This table contains 10 crystals of space group P3_121 that contain oxygen with their lattice parameter a and effective electron mass, calculated with PBEsol in VASP 6.6.1.

```
crystal    a (Å)  electron mass (mₑ)
TiO2       5.712                1.15
Li2SiPbO4  5.060                0.93
CaLi2SiO4  4.932                0.62
AlAsO4     5.050                0.51
GaPO4      4.924                0.50
InPO4      4.981                0.49
GaAsO4     5.005                0.42
Al2O3      5.066                0.40
InAsO4     5.073                0.37
Ga2O3      5.179                0.29
```

Among the crystals listed, lattice parameter a is largest for TiO2 and smallest for GaPO4, with 5.712 Å and 4.924 Å respectively. Lattice parameter a and effective electron mass show no clear relation in this table. Lattice parameter a is almost equal for Li2SiPbO4 (5.060 Å) and Al2O3 (5.066 Å), whereas effective electron mass is 0.93 mₑ and 0.40 mₑ respectively.